**Computed electron affinity and minimum direct gap for a set of films that contain scandium**

The following table gives 9 films that contain scandium together with their electron affinity and minimum direct gap, as obtained from HSEsol calculations run in VASP 6.6.1. Before these calculations, the structures had been relaxed with another method, PBE.

| crystal | crystal structure | film | electron affinity (eV) | minimum direct gap (eV) |
|---|---|---|---|---|
| YSc3In3Bi2N9(010) | – | 7 Å, Bi at the surface | 2.91 | 1.25 |
| ScInN2(11-20) | R-3m | 9.9 Å | 3.63 | 1.29 |
| ScAlN2(110) | P4/mmm | 4.3 Å | 2.19 | 2.08 |
| YScInN3(010) | – | 7 Å, Y at the surface | 2.31 | 2.45 |
| YScAlInN4(010) | Cm | 8.8 Å | 2.59 | 2.24 |
| Sc2AlInN4(11-20) | P3m1 | 3.5 Å | 2.42 | 2.78 |
| Lu2Sc2BiSb2P(11-20) | – | 9 Å, P at the surface | 3.78 | 1.03 |
| ScN(001) | – | 9 Å, Sc at the surface | 3.11 | 1.01 |
| ScAlGaN3(010) | Imm2 | 6.6 Å | 2.14 | 3.03 |

- Of all the crystals in the table, ScAlGaN3(010) has the largest minimum direct gap, at 3.03 eV, and ScN(001) the smallest minimum direct gap, at 1.01 eV.
- If you sort the table by minimum direct gap, you will find that a larger minimum direct gap generally means a smaller electron affinity.
- Not every pair follows this pattern. Compare Sc2AlInN4(11-20) and ScAlN2(110): Sc2AlInN4(11-20) has the larger minimum direct gap, 2.78 eV to 2.08 eV, and still its electron affinity, 2.42 eV, is larger than the 2.19 eV of ScAlN2(110).
- The mean minimum direct gap is 2.53 eV for the 4 crystals that contain aluminium and 1.41 eV for all other crystals in the table.